# Calculated densities of states near the Fermi level for crystals that contain germanium

For 6 crystals that contain germanium, we calculated the densities of states near the Fermi level with RPBE, using the unnamed plane-wave code. The results are collected in the table that follows. Unlike the other columns, the mean atomic mass requires no calculation of the crystal. The formula alone fixes it. These results say nothing about whether each crystal can be made in practice, and some of the crystals exist only as calculated structures.

```
crystal	structure	DOS within 0.2 eV of the Fermi level (states/eV per atom)	mean atomic mass (u)
Ti3Co3SiGe2	P-6	0.8	55
Ta3Co3SiGe2	P-6	0.8	99
Zr3Co3SiGe2	P-6	0.7	69
Hf3Co3SiGe2	P-6	0.6	98
Co4SiGe	P-6m2	1.0	56
Ir4SiGe	P-6m2	0.5	145
```

The density of states near the Fermi level ranges from 0.5 states/eV per atom for Ir4SiGe up to 1.0 states/eV per atom for Co4SiGe. As a rule of thumb, the density of states near the Fermi level runs against the mean atomic mass here. A crystal whose mean atomic mass is higher mostly has a density of states near the Fermi level that is lower.

One exception is Ta3Co3SiGe2. Its mean atomic mass of 99 u is higher than the 69 u of Zr3Co3SiGe2, but its density of states near the Fermi level, at 0.8 states/eV per atom, is higher than that of Zr3Co3SiGe2, at 0.7 states/eV per atom. Consider Ti3Co3SiGe2 0.8 states/eV per atom, Zr3Co3SiGe2 0.7 states/eV per atom, Hf3Co3SiGe2 0.6 states/eV per atom. As one element is replaced by the next heavier member of its group, the density of states near the Fermi level decreases each time. Although Ta3Co3SiGe2 and Hf3Co3SiGe2 share almost the same mean atomic mass, 99 u and 98 u, the density of states near the Fermi level of Ta3Co3SiGe2 is 0.8 states/eV per atom and that of Hf3Co3SiGe2 is 0.6 states/eV per atom.